**Effective hole mass, band gap and effective electron mass of crystals of three elements**

Here we list 6 crystals of three elements together with their effective hole mass, band gap and effective electron mass. The values are results of PBE+U calculations that we run in VASP. The crystal structures used here are relaxed beforehand with r2SCAN.

```
crystal,structure,hole mass (mₑ),band gap (eV),electron mass (mₑ)
MgTiO3,R3c,1.9,4.0,1.859
CaGa2Se4,I-4,1.0,2.3,0.240
Ga2CdSe4,I-4,0.3,1.5,0.142
ZnGa2Se4,I-4,0.3,1.6,0.145
Ga2HgSe4,I-4,0.2,1.0,0.114
ZnHgS2,P6_3mc,0.2,0.5,0.084
```

The table places MgTiO3 at one end of the effective electron mass range, with 1.859 mₑ, and ZnHgS2 at the other, with 0.084 mₑ. The order by effective electron mass and the order by band gap agree for every crystal in the table.